Below are 10 films that contain gallium, each with its mean nearest-neighbour distance and surface energy as calculated with PET-OMAD-S in UPET 0.3.1.

| crystal | crystal structure | film | mean nearest-neighbour distance (Å) | surface energy (J/m²) |
|---|---|---|---|---|
| VGaC2(11-20) | P6_3mc | 6.6 Å | 1.8728 | 1.953 |
| Ga2PN(11-20) | R3m | 5.3 Å | 2.0076 | 0.801 |
| AlGa2P3(100) | I-4m2 | 5.8 Å | 2.3321 | 0.965 |
| Al3GaAs3P(010) | Cm | 4.0 Å | 2.3605 | 0.684 |
| GaIn2P3(100) | Imm2 | 4.0 Å | 2.3692 | 0.614 |
| AlGa2In2As5(11-20) | R3m | 4.1 Å | 2.4673 | 0.511 |
| Al2GaSbAs2(010) | Cm | 6.3 Å | 2.4795 | 0.668 |
| LiHfGa(11-20) | P-6m2 | 6.6 Å | 2.5739 | 1.349 |
| GaInSb2(11-20) | R3m | 9.1 Å | 2.6886 | 0.431 |
| GaBi(110) | zinc blende | 11.2 Å | 2.7276 | 0.355 |

Crystals with a larger mean nearest-neighbour distance mostly have a lower surface energy. Al3GaAs3P(010) and LiHfGa(11-20) are one counterexample. The mean nearest-neighbour distance of LiHfGa(11-20) (2.5739 Å) is larger than that of Al3GaAs3P(010) (2.3605 Å), but the surface energy of LiHfGa(11-20) (1.349 J/m²) is higher than that of Al3GaAs3P(010) (0.684 J/m²). The mean nearest-neighbour distance ranges from 1.8728 Å for VGaC2(11-20) up to 2.7276 Å for GaBi(110).